## Computed density and mean nearest-neighbour distance for crystals that contain platinum

We calculated the density and mean nearest-neighbour distance of 14 crystals that contain platinum with PBEsol in the unnamed code. The table collects the results. The mean atomic mass follows from the formula and is not a calculated result.

```
crystal          structure  mean atomic mass (u)  density (g/cm³)  mean nearest-neighbour distance (Å)
Co4PtRuSi6           I-42m                 58.37             7.38                                 2.31
Mn3FeNi3Pt           P-4m2                 73.98            10.32                                 2.51
Al6NiPt3              P3m1                 80.58             8.74                                 2.49
Ni2PdPtGe4              Pm                 88.68            10.09                                 2.39
Ni4Pd3Pt4Si5            Pm                 92.17            11.31                                 2.34
Ni3Pt                 Cmmm                 92.79            13.10                                 2.54
MnNi2PtMo4          P4/mmm                 93.90            11.73                                 2.60
Ni2Pt2SiGe3             Pm                 94.19            10.83                                 2.39
PdPt3Si4                Cc                100.50            11.28                                 2.42
Cd4CuPt             P4/mmm                118.04             9.63                                 2.69
Ga3In5Pt4            P-43m                130.30            10.79                                 2.67
LuPtSb        half-Heusler                163.94            12.16                                 2.79
PdPt3                 Cmmm                172.91            19.30                                 2.75
AuPt2                 C2/c                195.71            20.76                                 2.78
```

As a tendency, a larger mean nearest-neighbour distance is found together with a higher mean atomic mass. Compared with Mn3FeNi3Pt, Ni2Pt2SiGe3 has the higher mean atomic mass (94.19 u against 73.98 u), yet its mean nearest-neighbour distance is smaller, at 2.39 Å against 2.51 Å. The same holds for PdPt3Si4 and Ni3Pt: although the mean atomic mass of PdPt3Si4 (100.50 u) is higher than that of Ni3Pt (92.79 u), the mean nearest-neighbour distance of PdPt3Si4 (2.42 Å) is smaller than that of Ni3Pt (2.54 Å). The mean nearest-neighbour distance is largest for LuPtSb (2.79 Å) and smallest for Co4PtRuSi6 (2.31 Å).